# Table of mean nearest-neighbour distance and surface energy for films that contain germanium

For this exercise we computed the mean nearest-neighbour distance and surface energy of 9 films that contain germanium with PET-MAD-S 1.6, using UPET, and collected the results in the following table.

\begin{tabular}{lrrrr}
\hline
crystal & crystal structure & film & mean nearest-neighbour distance (Å) & surface energy (J/m²) \\
\hline
Si4GeC(010) & Imm2 & 7.2 Å & 2.11 & 1.315 \\
BeGeAs2(11-20) & P3m1 & 7.6 Å & 2.28 & 0.740 \\
Cu2GeSe3(010) & Cc & 11.9 Å & 2.37 & 0.401 \\
Pt2SiGe(010) & Pmc2\_1 & 12.2 Å & 2.40 & 1.778 \\
WMoSi2Ge2(010) & Amm2 & 4.6 Å & 2.52 & 1.891 \\
Nb2GeSe(100) & Imm2 & 3.4 Å & 2.56 & 1.437 \\
Sc2GeTe3Se(100) & Imm2 & 8.6 Å & 2.70 & 0.207 \\
Li4MgHg2Ge(11-20) & R3m & 9.1 Å & 2.71 & 0.645 \\
LaScGe(100) & I4/mmm & 4.3 Å & 2.83 & 1.072 \\
\hline
\end{tabular}

The mean nearest-neighbour distance is largest for LaScGe(100), at 2.83 Å, and smallest for Si4GeC(010), at 2.11 Å. For this set of crystals, the mean nearest-neighbour distance neither rises nor falls in any recognisable way with the surface energy.